Listed are 12 crystals of three elements with their Poisson's ratio, longitudinal speed of sound, Young's modulus and volume per atom, all computed at the PET-OMat-S level in UPET.

| crystal | structure | Poisson's ratio | longitudinal speed of sound (km/s) | Young's modulus (GPa) | volume per atom (Å³) |
|---|---|---|---|---|---|
| Ta2WC3 | P-3m1 | 0.29 | 6.21 | 435 | 11.0 |
| Ni2PdPt | P4mm | 0.34 | 4.73 | 193 | 13.2 |
| TaVSi4 | C222 | 0.21 | 7.13 | 312 | 13.8 |
| TiAl6W | C2/m | 0.21 | 6.77 | 216 | 15.4 |
| ZrTiAl6 | P4/nmm | 0.21 | 7.31 | 179 | 16.6 |
| InNi2Bi | Pmn2_1 | 0.36 | 3.57 | 78 | 17.7 |
| In3Ni2Cu | Cmmm | 0.31 | 4.25 | 105 | 18.0 |
| Pd4Se7S | R3 | 0.42 | 3.74 | 37 | 20.3 |
| LaGa5Pt | P4/mmm | 0.24 | 4.08 | 112 | 20.3 |
| Hg5Te3Se2 | Imm2 | 0.33 | 2.74 | 38 | 34.4 |
| Hg5Te4Se | Imm2 | 0.31 | 2.62 | 36 | 35.7 |
| MgCd2Te3 | P3m1 | 0.34 | 3.25 | 33 | 35.7 |

As a rule, the Poisson's ratio is lower where the longitudinal speed of sound is higher. Pd4Se7S and Hg5Te4Se run against the tendency. Pd4Se7S has the higher longitudinal speed of sound, 3.74 km/s against 2.62 km/s, yet the higher Poisson's ratio, 0.42 against 0.31.